Below are 6 crystals of three elements with their transverse speed of sound and band gap. All values were calculated with LDA in CP2K.

```json
[
  {"crystal": "Cd4Te3Se", "structure": "Pmm2", "transverse speed of sound (km/s)": 1.62, "band gap (eV)": 0.45},
  {"crystal": "InBSb2", "structure": "P-4m2", "transverse speed of sound (km/s)": 2.28, "band gap (eV)": 0.00},
  {"crystal": "Ge2TeS", "structure": "R-3m", "transverse speed of sound (km/s)": 2.95, "band gap (eV)": 0.00},
  {"crystal": "Al3SbAs2", "structure": "P3m1", "transverse speed of sound (km/s)": 3.09, "band gap (eV)": 0.82},
  {"crystal": "B4Sb3As", "structure": "P-43m", "transverse speed of sound (km/s)": 4.05, "band gap (eV)": 0.82},
  {"crystal": "B4SbAs3", "structure": "P-43m", "transverse speed of sound (km/s)": 4.61, "band gap (eV)": 1.03}
]
```

Broadly, the larger the band gap, the higher the transverse speed of sound, though the rule is not strict. The trend breaks down for Cd4Te3Se and Ge2TeS. Although Cd4Te3Se has the larger band gap of the two (0.45 eV and 0.00 eV), its transverse speed of sound is lower than that of Ge2TeS (1.62 km/s and 2.95 km/s). Split the table into the 3 crystals that contain arsenic and the rest, and the mean band gap is 0.89 eV in the first group and 0.15 eV in the second.